Table of maximum gap near the Fermi level, distance to the site's neighbours and substitution energy for point defects in crystals that contain sulfur

Listed below are 12 point defects in crystals that contain sulfur with their maximum gap near the Fermi level, distance to the site's neighbours and substitution energy, as calculated with rev-vdW-DF2 in CP2K 2026.2.

```
crystal   crystal structure                                                                defect  max. gap near the Fermi level (eV)  mean distance to neighbours (Å)  substitution energy (eV)
Pb3TeSeS               P3m1                                            Bi-doped, cell of 24 atoms                                0.20                             3.24                       1.7
Pb3SeS2              I4/mmm                                            Cl-doped, cell of 30 atoms                                0.52                             3.19                      -0.3
Sn3Se4S2                 Cm                                             I-doped, cell of 27 atoms                                0.38                             3.12                      -0.1
PbS               rock salt                                            Se-doped, cell of 32 atoms                                0.44                             3.08                       0.3
Hf2Se3S                  Pm                                            Te-doped, cell of 24 atoms                                0.39                             2.89                       0.9
MoSeS                P6_3mc   I-doped, +1.5% biaxial strain in the (0001) plane, cell of 24 atoms                                0.48                             2.82                       2.1
ZrHfS4                 P2/m     Cl-doped, +2% biaxial strain in the (100) plane, cell of 24 atoms                                0.99                             2.73                      -0.2
W2TeS3               Pmn2_1                                            Br-doped, cell of 24 atoms                                0.54                             2.69                       0.3
SnS2                 P6_3mc                                            Lu-doped, cell of 24 atoms                                0.40                             2.66                      -3.0
HfS3                 P2_1/m                                            Zr-doped, cell of 48 atoms                                1.17                             2.63                      -0.1
WSeS                  P-3m1  As-doped, +1.5% biaxial strain in the (0001) plane, cell of 24 atoms                                0.50                             2.55                       2.2
BiSI                   Pnma                                            Hf-doped, cell of 24 atoms                                1.58                             2.43                      -1.6
```

Of the crystals listed, Hf-doped BiSI had the largest maximum gap near the Fermi level, 1.58 eV, and Bi-doped Pb3TeSeS had the smallest maximum gap near the Fermi level, 0.20 eV. A larger maximum gap near the Fermi level mostly went together with a smaller distance to the site's neighbours. Not every crystal followed this tendency. Cl-doped Pb3SeS2, with a maximum gap near the Fermi level of 0.52 eV, had a larger maximum gap near the Fermi level than Lu-doped SnS2 (0.40 eV), yet its distance to the site's neighbours of 3.19 Å was larger than the 2.66 Å of Lu-doped SnS2. Averaged over the 6 crystals that contain selenium, the maximum gap near the Fermi level was 0.41 eV, and over the rest 0.85 eV. Only neutral defects were considered, and the energies assumed exchange of atoms with the pure elements.